## Calculated ionisation energy and band gap of films with (100) faces

With GPAW, the ionisation energy and band gap were computed at the HSE06@PBE level for 11 films with (100) faces, which are collected in the following table. The geometries are those obtained from an earlier relaxation with r2SCAN.

| crystal | crystal structure | film | ionisation energy (eV) | band gap (eV) |
|---|---|---|---|---|
| Al2O3(100) | C2/m | 11.5 Å | 8.25 | 6.28 |
| CdHgS2(100) | Pmn2_1 | 6.3 Å | 6.59 | 2.54 |
| Pb4TeSeS2(100) | C2/m | 14.0 Å | 5.70 | 1.71 |
| Si3Sn(100) | Pmn2_1 | 10.1 Å, H-capped | 4.94 | 1.57 |
| AlGa2P3(100) | C2 | 11.6 Å | 5.89 | 1.90 |
| HfO2(100) | P4_2/nmc | 3.6 Å | 7.30 | 5.71 |
| Pb7SeS6(100) | C2/m | 8.6 Å | 4.98 | 1.17 |
| BaSrF4(100) | P4/nmm | 6.3 Å | 7.92 | 7.14 |
| Pb2SeS(100) | P4/nmm | 4.3 Å | 5.23 | 2.24 |
| MgZn2Te3(100) | Imm2 | 8.7 Å | 5.89 | 2.87 |
| ZnCdHgTe3(100) | Imm2 | 6.7 Å | 5.49 | 1.83 |

A tendency is seen for the band gap to be larger where the ionisation energy is higher. One deviation is found for Pb4TeSeS2(100) and Pb2SeS(100). The ionisation energy is 5.70 eV for Pb4TeSeS2(100) and 5.23 eV for Pb2SeS(100), while the band gap is 1.71 eV and 2.24 eV, so the band gap of Pb4TeSeS2(100) is smaller despite its higher ionisation energy. Among the listed crystals, the ionisation energy of Al2O3(100) is highest and that of Si3Sn(100) is lowest, with 8.25 eV and 4.94 eV respectively. The average ionisation energy differs between the 3 crystals that contain lead (5.30 eV) and the rest of the table (6.53 eV).